# Crystals that contain aluminium: mean nearest-neighbour distance, effective hole mass, band gap and density

Below are 12 crystals that contain aluminium. For each one the mean nearest-neighbour distance, effective hole mass, band gap and density were calculated with PBE, using the unnamed code. The band gaps here come from PBE. These are usually smaller than measured band gaps. Measured volumes are usually slightly smaller than those from PBE. For this reason the calculated densities are slightly too low.

| crystal | structure | mean nearest-neighbour distance (Å) | hole mass (mₑ) | band gap (eV) | density (g/cm³) |
|---|---|---|---|---|---|
| TaAlSn2O6 | P4/mmm | 2.0844 | 0.4 | 1.3 | 7.3 |
| AlIn2N3 | C2/m | 2.1581 | 0.5 | 0.5 | 7.1 |
| YAl3In2N6 | P3m1 | 2.1887 | 0.6 | 1.2 | 6.1 |
| ScAlGa2In2N6 | Cm | 2.0039 | 0.7 | 1.2 | 5.4 |
| Al2Ga3InN6 | P3m1 | 1.9519 | 0.6 | 1.0 | 5.3 |
| AlGaSeO6 | P-42_1m | 1.8555 | 1.5 | 0.6 | 5.2 |
| Al5Ga4In3As12 | P1 | 2.4985 | 0.1 | 0.6 | 4.6 |
| AlGaAsP | R3m | 2.4087 | 0.2 | 1.1 | 3.8 |
| Al2GaAs2P | Cm | 2.4204 | 0.2 | 1.5 | 3.7 |
| Mg6Al3GaO12 | Cm | 1.9426 | 2.4 | 3.3 | 3.4 |
| Al2B2AsP3 | Amm2 | 2.1407 | 0.3 | 0.4 | 3.0 |
| Na3LiAl4O8 | C2 | 1.8814 | 2.6 | 3.8 | 2.6 |

The effective hole mass and the mean nearest-neighbour distance mostly move in opposite ways. A crystal with a larger effective hole mass usually has a smaller mean nearest-neighbour distance. YAl3In2N6 has a larger effective hole mass than TaAlSn2O6 (0.6 mₑ against 0.4 mₑ). Yet its mean nearest-neighbour distance is larger: 2.1887 Å against 2.0844 Å.

Of all the crystals, Na3LiAl4O8 has the largest effective hole mass. It is 2.6 mₑ. At the other end stands Al5Ga4In3As12, with 0.1 mₑ. On average, the effective hole mass is 1.7 mₑ for the crystals that contain oxygen, of which there are 4. It is 0.4 mₑ for the rest.